For 13 crystals of four elements, band gaps were computed with Quantum ESPRESSO 7.5 at the LDA+U level and are collected below. Before the present calculations, each structure was relaxed with r2SCAN. Unlike the other columns, the mean atomic mass comes from the formula alone.

```
crystal              band gap (eV)  mean atomic mass (u)
BaTi2SnO6 (Amm2)              2.05                    45
NaLaCo4O8 (F-43m)             2.19                    38
NaYCo4O8 (F-43m)              2.25                    34
Mg2VInO6 (Cc)                 2.27                    31
BaSrTi2O6 (Cm)                2.32                    42
HfTiPb2O6 (Fm-3m)             2.46                    74
Cs2CaV4O12 (P4/mmm)           2.49                    37
Cs2SrV4O12 (P4/mmm)           2.62                    39
Zn2Al3GaO8 (Cm)               2.67                    29
Y4Zr3HfO14 (R-3m)             2.88                    47
SrCaHf2O6 (Fm-3m)             3.65                    58
Y4HfSi3O14 (R-3m)             3.87                    38
HfSiGeO6 (P2)                 4.34                    42
```

In this set, mean atomic mass and band gap appear unrelated. Crystals that contain hafnium (5 in total) have a mean band gap of 3.44 eV, against 2.36 eV for the others.